Computed net spin moment per atom and density for crystals that contain gallium

For 13 crystals that contain gallium, the table gives the net spin moment per atom and density as obtained from PBEsol calculations carried out with VASP. No calculation enters the mean atomic mass. It follows from the formula of each crystal.

| crystal | structure | net moment per atom (μB) | mean atomic mass (u) | density (g/cm³) |
|---|---|---|---|---|
| Mn2GaNiN | P4/mmm | 0.63 | 50.46 | 7.95 |
| MgAl3GaCuO8 | R3m | 0.07 | 26.18 | 4.48 |
| Mn3Ga4 | Immm | 1.06 | 63.39 | 7.73 |
| GaCuO2 | P3m1 | 0.03 | 41.32 | 5.77 |
| GaIn2FeTe6 | P-6m2 | 0.27 | 112.08 | 6.30 |
| GaCo2 | Cmmm | 0.00 | 62.53 | 9.19 |
| CrGaCo2 | Heusler | 0.75 | 59.90 | 8.87 |
| Mn6GaSnC2 | P4/mmm | 0.70 | 54.21 | 8.18 |
| MnGa2Cu | P4/mmm | 0.59 | 64.48 | 8.28 |
| MnGa4FeO8 | F-43m | 0.65 | 36.98 | 5.77 |
| GaFeAs2O6 | R3 | 0.50 | 37.14 | 4.84 |
| Cr3GaP | Pm-3m | 1.22 | 51.34 | 5.65 |
| V6GaPb | Pm-3 | 0.22 | 72.82 | 8.48 |

The net spin moment per atom ranges from 0.00 μB for GaCo2 to 1.22 μB for Cr3GaP. Between the density and the net spin moment per atom there is no clear relation in this table. The 3 crystals that contain copper have a mean net spin moment per atom of 0.23 μB, compared with 0.60 μB for the rest.